## Calculated band gaps of crystals that contain lead

Using r2SCAN as implemented in VASP, the band gaps were computed for 9 crystals that contain lead. The table summarizes these values. Before these calculations, the structures had been relaxed with PBE. The column for mean atomic mass comes from the chemical formula alone and not from the calculations.

| crystal | band gap (eV) | mean atomic mass (u) |
|---|---|---|
| HfSn2Pb3O9 (Cmmm) | 2.9 | 79 |
| CsPbI3 (Pnma) | 2.9 | 144 |
| ScPb2SbO6 (P4/mmm) | 2.6 | 68 |
| SnPb2O4 (I4/mmm) | 2.5 | 85 |
| TiPbSO2 (Amm2) | 1.5 | 64 |
| YPbPTe (P4/mmm) | 0.2 | 114 |
| BaFe2PbO6 (P4/mmm) | 0.0 | 55 |
| TiPbSb2 (R3m) | 0.0 | 125 |
| TaPbSe2 (P-6m2) | 0.0 | 137 |

The band gap does not follow the mean atomic mass in any evident way here.